Crystals of three elements: volume per atom and density

Calculations with SevenNet-0+D3(BJ), performed in SevenNet, yield the volume per atom and density of the 8 crystals of three elements listed below. No calculation enters the mean atomic mass, which is given by the formula of each crystal.

```
crystal         structure  mean atomic mass (u)  volume per atom (Å³)  density (g/cm³)
MgZn5O6                C2                 37.27                 12.12             5.10
AlGa5N6              P3m1                 38.30                 11.32             5.62
RbLiS              P4/nmm                 41.49                 22.73             3.03
BaCaF4               R-3m                 42.23                 17.01             4.12
SrZrO3   cubic perovskite                 45.37                 14.56             5.17
CaCdCl4              C2/m                 49.05                 25.95             3.14
SrSnN2             P4/nmm                 58.59                 16.68             5.83
RbAuI3               C2/m                132.63                 39.54             5.57
```

The volume per atom ranges from 11.32 Å³ for AlGa5N6 to 39.54 Å³ for RbAuI3. The volume per atom and the mean atomic mass tend to rise together across the table. An exception is RbLiS compared with SrZrO3. Although RbLiS has the larger volume per atom, 22.73 Å³ against 14.56 Å³, its mean atomic mass of 41.49 u is lower than the 45.37 u of SrZrO3.